## Table of linear thermal expansion coefficient at 300 K, volume per atom, entropy at 298 K and longitudinal speed of sound: crystals of space group Pnma

The table lists linear thermal expansion coefficient at 300 K, volume per atom, entropy at 298 K and longitudinal speed of sound for 11 crystals of space group Pnma. All values were calculated with PET-OMAD-S in UPET 0.3.1.

\begin{tabular}{lrrrr}
\hline
crystal & linear thermal expansion at 300 K (×10⁻⁶/K) & volume per atom (Å³) & entropy at 298 K (J/(K·mol of atoms)) & longitudinal speed of sound (km/s) \\
\hline
TiB & 6.50 & 10.403 & 14.04 & 9.29 \\
NiB & 8.93 & 7.856 & 17.27 & 7.55 \\
TiNiSi & 8.75 & 12.805 & 22.15 & 7.31 \\
CaF2 & 20.35 & 12.190 & 24.32 & 5.77 \\
ZrMoSi & 6.70 & 16.494 & 25.19 & 6.57 \\
HfNiSi & 8.59 & 14.280 & 27.74 & 5.43 \\
ZrPdSi & 8.82 & 16.065 & 28.16 & 5.90 \\
ScPdSi & 10.93 & 16.065 & 28.25 & 5.91 \\
HfRuSi & 8.06 & 15.465 & 29.77 & 5.26 \\
LaSi & 12.61 & 24.784 & 35.30 & 4.41 \\
Ba2Si & 18.64 & 36.195 & 47.05 & 2.99 \\
\hline
\end{tabular}

9.29 km/s for TiB is the highest longitudinal speed of sound listed. The lowest is 2.99 km/s, for Ba2Si. Sorting by entropy at 298 K brings out an inverse trend. A higher entropy at 298 K generally means a lower longitudinal speed of sound. ScPdSi and CaF2 go against this. ScPdSi has the higher entropy at 298 K (28.25 J/(K·mol of atoms) against 24.32 J/(K·mol of atoms)), yet its longitudinal speed of sound is higher: 5.91 km/s against 5.77 km/s. Of the crystals listed, 8 contain silicon. For them the longitudinal speed of sound averages 5.47 km/s. The remaining crystals average 7.54 km/s.